Using the unnamed code with PBE, the volume per atom and density of 14 crystals that contain gallium were calculated, and they are listed in the following table. The mean atomic mass was not calculated with the method above. It follows from the chemical formula.

```
crystal    structure  volume per atom (Å³)  density (g/cm³)  mean atomic mass (u)
GaSb2       P6_3/mmc                  26.9              6.5                 104.4
Ga2O3       corundum                  10.1              6.2                  37.5
ScGa2N3        P-3m1                  10.3              6.1                  37.7
Ga5As3N2        C2/m                  17.5              5.7                  60.1
GaAs2       P6_3/mmc                  21.8              5.6                  73.2
Ga2SnSe4      P4/mmm                  29.1              4.7                  82.0
GaB2        P6_3/mmc                  11.1              4.5                  30.4
Ga3C       ReO3 type                  21.0              4.4                  55.3
Al4Ga3          R-3m                  17.5              4.3                  45.3
Al3Ga2As5       Imm2                  23.6              4.2                  59.5
AlGa       rock salt                  19.6              4.1                  48.4
Al5GaAs6        Pmm2                  23.5              3.8                  54.5
Ga2BSb3       P6/mmm                  37.4              3.8                  85.9
GaP2          rutile                  23.3              3.1                  43.9
```

Ga2BSb3 has the largest volume per atom in the table, 37.4 Å³, and Ga2O3 has the smallest, 10.1 Å³. As a tendency, the mean atomic mass increases with the volume per atom, so crystals with a larger volume per atom mostly show a higher mean atomic mass. An exception is GaP2, whose volume per atom of 23.3 Å³ is larger than that of Ga5As3N2 (17.5 Å³), while its mean atomic mass, 43.9 u, is lower than that of Ga5As3N2, 60.1 u.